## Calculated band gaps of crystals that contain hydrogen

We calculated the band gaps of 15 crystals that contain hydrogen with LDA, using CP2K 2026.2. The results are given in the table. The crystal structures had been relaxed beforehand with PBEsol. The column for mean atomic mass is derived from the formula alone.

```
crystal,structure,band gap (eV),mean atomic mass (u)
PbH2O2,Cm,2.18,48.2
CaNiGeH,P4/nmm,0.00,43.1
CdHClO,P6_3mc,2.25,41.2
AlFe3H,Pm-3m,0.00,39.1
AgHF2,R-3m,1.12,36.7
CuH,wurtzite,0.54,32.3
Rb2CaH4,I4/mmm,2.87,30.7
CdH2O2,Cm,1.45,29.3
ScCoH2,Pmmm,0.00,26.5
ScCrH2,Pmmm,0.00,24.7
ScVH2,Pmmm,0.00,24.5
CaH12I2O6,P321,3.83,19.1
CoH2O2,Cm,0.00,18.6
TiH2,I4/mmm,0.00,16.6
AlHO2,Pnma,5.91,15.0
```

For the 6 crystals that contain oxygen, the mean band gap is 2.60 eV, against 0.50 eV for the rest. Across the table, the band gap does not predict the mean atomic mass in any clear way. Calculations of this kind do not establish that all these crystals can be made. Some of them exist only on paper.